Table of density of states near the Fermi level and work function for a set of films with (010) faces

We ran WC calculations in GPAW 26.7.0 for 18 films with (010) faces. The table gives the resulting density of states near the Fermi level and work function for each of them. The geometries used here come from an earlier relaxation with PBE.

| crystal | crystal structure | film | DOS within 0.2 eV of the Fermi level (states/eV per atom) | work function (eV) |
|---|---|---|---|---|
| Zr2SiC(010) | – | 8 Å, C at the surface | 0.381 | 2.957 |
| ZrSi(010) | Cmcm | 19.9 Å | 0.582 | 3.268 |
| HfNbC2(010) | Pmmn | 6.9 Å | 0.279 | 3.663 |
| TiSi(010) | Cmmm | 10.5 Å | 0.708 | 3.691 |
| ZrTe(010) | Pnma | 7.6 Å | 0.652 | 3.888 |
| AuPdSn8(010) | C222 | 11.7 Å | 0.456 | 4.127 |
| TiNbSiGe(010) | Cm | 5.4 Å | 0.577 | 4.300 |
| WSiGe(010) | Cmcm | 16.1 Å | 0.475 | 4.379 |
| HfVSi4(010) | Amm2 | 5.4 Å | 0.740 | 4.603 |
| FeSb2(010) | Pnnm | 16.3 Å | 0.870 | 4.696 |
| Ni2SiGe(010) | Pmn2_1 | 10.7 Å | 0.451 | 4.725 |
| CoCuSiGe(010) | Pmn2_1 | 16.9 Å | 0.488 | 4.748 |
| NbW(010) | Cmme | 6.9 Å | 1.004 | 4.765 |
| MoP2(010) | Cmc2_1 | 22.5 Å | 0.223 | 4.844 |
| TaW(010) | Cmmm | 6.9 Å | 0.935 | 4.896 |
| PtSi(010) | Pnma | 7.3 Å | 0.398 | 4.928 |
| IrWO4(010) | Cmmm | 10.1 Å | 0.413 | 5.015 |
| CoNiB2(010) | Amm2 | 8.8 Å | 0.525 | 5.027 |

CoNiB2(010) stands out with the largest work function in the table (5.027 eV), and Zr2SiC(010) has the smallest work function (2.957 eV). Across this set, knowing the work function of a crystal says little about its density of states near the Fermi level.